**Crystals that contain indium, band gaps**

The 14 crystals that contain indium in the table are listed with their band gaps. These were obtained from calculations with PBE0 in VASP. Before these calculations, the structures were relaxed with PBEsol. The column of mean atomic mass is derived from the formula and is not a result of the calculations.

| crystal | band gap (eV) | mean atomic mass (u) |
|---|---|---|
| Ga2InP3 (P3m1) | 2.202 | 57.86 |
| AlGa3In2As6 (C222) | 1.788 | 76.28 |
| Al3InAs4 (P-43m) | 2.844 | 61.93 |
| ScAl2InO6 (R3) | 6.218 | 30.97 |
| GaInO3 (P6_3/mmc) | 3.962 | 46.51 |
| Al2In4Sb3P3 (P3m1) | 0.880 | 80.95 |
| InAlSb2 (R3m) | 1.906 | 96.33 |
| Ga2InB2P5 (I-4m2) | 1.890 | 43.08 |
| Sc3GaInN5 (I4mm) | 2.228 | 38.94 |
| Sc2AlInN4 (P3m1) | 3.525 | 35.97 |
| VInO4 (P2/c) | 3.696 | 38.29 |
| ScAlInN3 (Cm) | 3.862 | 38.13 |
| In2CS (P3m1) | 1.134 | 68.43 |
| Al5InN6 (C2/m) | 5.474 | 27.81 |

In most cases, a crystal whose band gap is larger has a lower mean atomic mass. Al3InAs4 and Ga2InB2P5 run against this tendency. Al3InAs4 has the larger band gap, 2.844 eV against 1.890 eV, but its mean atomic mass, 61.93 u, is higher than the 43.08 u of Ga2InB2P5. The 3 crystals that contain oxygen have a mean band gap of 4.625 eV. The others have a mean of 2.521 eV.